Listed here are 11 crystals that contain cadmium with their band gaps. The values come from calculations with HSE06, run in VASP 6.6.1. All structures were first relaxed with LDA. Only the formula is needed for the mean atomic mass, which is therefore not a result of the calculations.

```
crystal        structure  band gap (eV)  mean atomic mass (u)
Sc2CdS4             Aem2            3.2                    47
AlCdS2Cl            P2/m            2.5                    48
MgZn3Cd2Se6         P31m            2.3                    77
ZrTiCd2S2O4         I4mm            1.9                    49
Zn5CdS5O            P3m1            1.8                    51
ZnCd3TeSe3           R3m            1.7                    96
ZnCdHgSe3           Imm2            1.2                   103
Cd3HgTe3S           Imm2            1.1                   119
CdO          zinc blende            1.0                    64
HgCdSe2            P-4m2            0.8                   118
Cd2Sn2Se3S           R3m            0.4                    91
```

The band gap ranges from 0.4 eV for Cd2Sn2Se3S to 3.2 eV for Sc2CdS4. In most cases, a crystal whose mean atomic mass is higher has a smaller band gap. Compared with CdO, ZnCd3TeSe3 has a higher mean atomic mass, 96 u against 64 u. Even so, its band gap of 1.7 eV is larger than that of CdO, 1.0 eV. Averaged over the 3 crystals that contain mercury, the band gap is 1.0 eV, against 1.9 eV for the rest.